### Calculated band gap and effective electron mass of crystals of space group Cm that contain selenium

Here I collect 11 crystals of space group Cm that contain selenium together with their band gap and effective electron mass. All values come from my own r2SCAN+D3(BJ) calculations in GPAW.

| crystal | band gap (eV) | electron mass (mₑ) |
|---|---|---|
| In2TeSe | 0.689 | 0.110 |
| In3Se2S | 0.961 | 0.138 |
| BiSb3Te5Se | 0.321 | 0.140 |
| Ga8TeSe6S | 1.282 | 0.194 |
| Ga6Te2Se3S | 1.229 | 0.209 |
| Ga4Se3S | 1.566 | 0.230 |
| Sn3Se5S | 0.964 | 0.344 |
| W4Se7S | 1.133 | 0.539 |
| Hf2TiSe3S3 | 0.444 | 0.555 |
| Mo4Se7S | 0.961 | 0.653 |
| HfSn2SeS5 | 0.968 | 0.694 |

At one end of the range in effective electron mass stands HfSn2SeS5 with 0.694 mₑ, at the other In2TeSe with 0.110 mₑ. Here band gap and effective electron mass do not follow each other in any obvious way.

A near match in band gap, 0.964 eV for Sn3Se5S and 0.961 eV for Mo4Se7S, does not carry over to the effective electron mass, which is 0.344 mₑ and 0.653 mₑ. Among the 4 crystals that contain tellurium, the effective electron mass averages 0.163 mₑ. Among the others it averages 0.450 mₑ.